The following table contains calculated volume per atom, density, formation energy and band gap for 12 crystals of space group Pc that contain sulfur. The calculations were done with PBEsol in VASP.

| crystal | volume per atom (Å³) | density (g/cm³) | formation energy (eV/atom) | band gap (eV) |
|---|---|---|---|---|
| As4SeS | 21.035 | 5.404 | 0.0653 | 0.00 |
| Sb4SeS | 25.695 | 6.442 | −0.0220 | 0.00 |
| Bi4SeS | 28.225 | 9.285 | −0.0837 | 0.00 |
| Pd2TeSeS2 | 21.094 | 6.344 | −0.2824 | 0.00 |
| SnSeS | 29.162 | 4.361 | −0.2878 | 1.21 |
| Sn2Pb2TeSeS2 | 27.087 | 7.069 | −0.4377 | 0.00 |
| ZnAg2SiS4 | 20.194 | 4.496 | −0.5132 | 1.68 |
| TiSnS4 | 19.036 | 4.286 | −0.7132 | 0.00 |
| MgCdSeS | 25.297 | 4.066 | −0.9472 | 1.61 |
| ZrVS4 | 17.502 | 4.276 | −1.0746 | 0.00 |
| ZnAg2SiSO3 | 14.238 | 5.675 | −1.2197 | 0.72 |
| HfTiS4 | 17.904 | 5.481 | −1.3410 | 0.44 |

The volume per atom ranges from 14.238 Å³ for ZnAg2SiSO3 to 29.162 Å³ for SnSeS. In general, the volume per atom is larger where the formation energy is higher, though not in every case. For As4SeS and SnSeS, the trend is reversed: As4SeS has the higher formation energy of the two (0.0653 eV/atom and −0.2878 eV/atom), but the volume per atom of As4SeS (21.035 Å³) is smaller than that of SnSeS (29.162 Å³). I also find the tendency broken for Pd2TeSeS2 and Sn2Pb2TeSeS2. Here Pd2TeSeS2 has a formation energy of −0.2824 eV/atom and Sn2Pb2TeSeS2 one of −0.4377 eV/atom, so the formation energy of Pd2TeSeS2 is higher, but the volume per atom of Pd2TeSeS2 is smaller, at 21.094 Å³ against 27.087 Å³. Of the crystals in the table, 7 contain selenium. Their mean volume per atom is 25.371 Å³, while that of the others is 17.775 Å³.

Band gaps calculated with PBEsol are usually smaller than measured ones.